# Calculated band gap, density, effective electron mass and volume per atom of crystals of space group P4mm that contain oxygen

In the table that follows, each of 6 crystals of space group P4mm that contain oxygen is listed with its band gap, density, effective electron mass and volume per atom, as calculated in VASP 6.6.1 with r2SCAN.

| crystal | band gap (eV) | density (g/cm³) | electron mass (mₑ) | volume per atom (Å³) |
|---|---|---|---|---|
| CaZrO3 | 4.0 | 4.2 | 0.7 | 14.2 |
| HfPbO3 | 2.7 | 10.2 | 0.3 | 14.1 |
| BaHfSnPbO6 | 3.2 | 8.7 | 0.4 | 14.1 |
| SrCaHf2O6 | 4.3 | 7.0 | 0.6 | 13.8 |
| SnPbO3 | 2.0 | 9.1 | 0.3 | 13.6 |
| Ti2SnPb3O9 | 2.0 | 8.3 | 0.8 | 13.0 |

As a rule, though not without exceptions, a higher density goes together with a smaller effective electron mass in this table. One exception is Ti2SnPb3O9 compared with CaZrO3. Its density of 8.3 g/cm³ exceeds the 4.2 g/cm³ of CaZrO3, while its effective electron mass of 0.8 mₑ is larger than the 0.7 mₑ of CaZrO3.